Calculated values of lattice parameter b and lattice parameter a are reported here for 6 crystals of space group P2/m that contain tin. They were obtained with tblite 0.8.0 at the GFN1-xTB level.

| crystal | b (Å) | a (Å) |
|---|---|---|
| GeSn3 | 4.476 | 7.67 |
| SiGeSn2 | 4.239 | 7.41 |
| Ge3Sn | 4.197 | 6.88 |
| Ge5Sn | 4.172 | 7.20 |
| Si3Sn | 4.079 | 5.81 |
| Si5Sn | 4.039 | 5.72 |

The lattice parameter a ranges from 5.72 Å for Si5Sn to 7.67 Å for GeSn3. The lattice parameter a and the lattice parameter b are positively correlated in this set, in that a larger lattice parameter a usually goes together with a larger lattice parameter b.

A comparison of Ge5Sn and Ge3Sn runs against this tendency. Ge5Sn has the larger lattice parameter a of the two (7.20 Å against 6.88 Å), while its lattice parameter b (4.172 Å) is smaller than that of Ge3Sn (4.197 Å). A mean lattice parameter a of 6.31 Å is found for the 3 crystals that contain silicon, and a mean of 7.25 Å for all others.